Results for crystals that contain chromium: elastic constant C13, formation energy and shear modulus

The elastic constant C13, formation energy and shear modulus reported here for 6 crystals that contain chromium are calculated values. They were obtained with the unnamed plane-wave code, using rVV10.

| crystal | C13 (GPa) | formation energy (eV/atom) | shear modulus (GPa) |
|---|---|---|---|
| Cr2SiGeS6 (R3) | 16.20 | -0.650 | 23.3 |
| CrCo2S4 (P-42m) | 20.15 | -0.574 | 15.5 |
| CrCu2S4 (P-42m) | 10.23 | -0.484 | 15.9 |
| Cr2SiGeSe6 (R3) | 15.66 | -0.388 | 19.8 |
| VCrTe4 (P-3m1) | 24.68 | -0.183 | 15.9 |
| Cr2SiGeTe6 (R3) | 15.26 | -0.114 | 17.4 |

The formation energy does not follow the elastic constant C13 in any clear way for these crystals. The 3 crystals that contain sulfur have a mean formation energy of -0.569 eV/atom, whereas the mean for the remaining crystals is -0.228 eV/atom.